# Young's modulus, maximum zone-centre phonon frequency without LO shift and elastic constant C33 of crystals that contain nickel

The table below lists Young's modulus, maximum zone-centre phonon frequency without LO shift and elastic constant C33 for 7 crystals that contain nickel, calculated with EAM in LAMMPS.

```json
[
  {"crystal": "Ti2TaAl11Ni2", "structure": "P4mm", "Young's modulus (GPa)": 75.03, "max. phonon at Γ, no LO shift (cm⁻¹)": 305, "C33 (GPa)": 72},
  {"crystal": "CoNiPt", "structure": "P4/nmm", "Young's modulus (GPa)": 154.11, "max. phonon at Γ, no LO shift (cm⁻¹)": 283, "C33 (GPa)": 196},
  {"crystal": "FeCoNi5Pt", "structure": "P4/mmm", "Young's modulus (GPa)": 179.65, "max. phonon at Γ, no LO shift (cm⁻¹)": 308, "C33 (GPa)": 208},
  {"crystal": "Ni3Au", "structure": "R-3m", "Young's modulus (GPa)": 110.48, "max. phonon at Γ, no LO shift (cm⁻¹)": 275, "C33 (GPa)": 221},
  {"crystal": "Co3Ni2Pt", "structure": "I4_1/amd", "Young's modulus (GPa)": 169.82, "max. phonon at Γ, no LO shift (cm⁻¹)": 300, "C33 (GPa)": 223},
  {"crystal": "CoNiPdPt", "structure": "P4mm", "Young's modulus (GPa)": 164.02, "max. phonon at Γ, no LO shift (cm⁻¹)": 253, "C33 (GPa)": 226},
  {"crystal": "Fe4CoNiPt2", "structure": "R3m", "Young's modulus (GPa)": 201.14, "max. phonon at Γ, no LO shift (cm⁻¹)": 281, "C33 (GPa)": 389}
]
```

The table shows a tendency for Young's modulus to be higher where elastic constant C33 is higher. CoNiPdPt and FeCoNi5Pt run against this tendency. CoNiPdPt has the higher elastic constant C33, 226 GPa against 208 GPa, yet its Young's modulus is lower: 164.02 GPa against 179.65 GPa.